### Nitrogen vacancies in crystals that contain nitrogen with their calculated outward shift of the neighbours and defect formation energy

This table gives calculated outward shift of the neighbours and defect formation energy for 10 nitrogen vacancies in crystals that contain nitrogen. The method is PBEsol, and the calculations were done in Quantum ESPRESSO 7.5.

\begin{tabular}{lrrrr}
\hline
crystal & crystal structure & defect & mean outward shift of neighbours (Å) & defect formation energy (eV) \\
\hline
Ca2BrN & R-3m & N vacancy, +2.25\% biaxial strain in the (0001) plane, cell of 27 atoms & 0.173 & 3.56 \\
YSc2N3 & P4/mmm & N vacancy (next to 4 Sc and 2 Y), cell of 47 atoms & 0.087 & 3.15 \\
Y2Sc3AlN6 & Cm & N vacancy (next to 1 Al), cell of 35 atoms & 0.077 & 3.58 \\
Sc3AlN4 & Pm-3m & N vacancy (next to 2 Al and 4 Sc), cell of 31 atoms & 0.071 & 3.26 \\
Zr4N3 & R3m & N vacancy (site 1 of 3), cell of 27 atoms & 0.046 & 0.14 \\
Sc3InN4 & R-3m & N vacancy (next to 3 In and 3 Sc), cell of 31 atoms & 0.034 & 2.07 \\
TaNbN & P3m1 & N vacancy, cell of 26 atoms & 0.014 & 3.05 \\
HfN & rock salt & N vacancy, cell of 31 atoms & 0.003 & -0.39 \\
Ge3N4 & P6\_3/m & N vacancy (site 2 of 2), cell of 27 atoms & -0.091 & 2.93 \\
Si3Ge3N8 & R3 & N vacancy (next to 3 Ge), cell of 27 atoms & -0.136 & 2.67 \\
\hline
\end{tabular}

In most pairs of crystals, the one with the larger outward shift of the neighbours also has the higher defect formation energy. Not every crystal fits. The N vacancy in Zr4N3 has the larger outward shift of the neighbours (0.046 Å, against -0.091 Å for the N vacancy in Ge3N4) but the lower defect formation energy (0.14 eV, against 2.93 eV). The outward shift of the neighbours ranges from -0.136 Å for the N vacancy in Si3Ge3N8 to 0.173 Å for the N vacancy in Ca2BrN.

All defects here are neutral, and their energies refer to exchange of atoms with the pure elements.